Table of change in volume per atom and distance to the site's neighbours, cadmium-doped crystals that contain palladium

The following table contains the change in volume per atom and distance to the site's neighbours of 12 cadmium-doped crystals that contain palladium. All values are calculated, using PET-OMAD-S in UPET 0.3.1.

```
crystal    crystal structure                                                               defect  change in volume (%)  mean distance to neighbours (Å)
CaPd5                 P6/mmm                                           Cd-doped, cell of 36 atoms                -0.679                             3.26
Mg2AgPd                 Cmmm  Cd-doped, +1.2% biaxial strain in the (110) plane, cell of 32 atoms                 0.548                             3.07
Ti2ZnPd               P4/mmm    Cd-doped, −1% biaxial strain in the (001) plane, cell of 32 atoms                 0.990                             2.90
HgPd                  P4/mmm                                           Cd-doped, cell of 32 atoms                -0.172                             2.88
TiPd2WSi4             P4/mmm                                           Cd-doped, cell of 32 atoms                 1.612                             2.87
AgAuPd2                 P2/m                                           Cd-doped, cell of 32 atoms                 0.810                             2.83
ScTaPd6               P4/mmm                                           Cd-doped, cell of 32 atoms                 0.137                             2.83
PdBi               NiAs type                                           Cd-doped, cell of 32 atoms                -0.767                             2.81
PdSb               NiAs type                                           Cd-doped, cell of 32 atoms                -0.433                             2.80
In3Pd2                 P-3m1                                           Cd-doped, cell of 30 atoms                -0.152                             2.77
Al3Pd2                 P-3m1                                           Cd-doped, cell of 30 atoms                 1.494                             2.67
NaPd3O4                Pm-3n                                           Cd-doped, cell of 32 atoms                 1.333                             2.41
```

The distance to the site's neighbours ranges from 2.41 Å for Cd-doped NaPd3O4 to 3.26 Å for Cd-doped CaPd5. The table does not suggest any clear connection between the distance to the site's neighbours and the change in volume per atom. For Cd-doped AgAuPd2 and Cd-doped PdSb the distance to the site's neighbours is 2.83 Å and 2.80 Å, nearly equal, whereas the change in volume per atom is clearly different, 0.810 % and -0.433 %.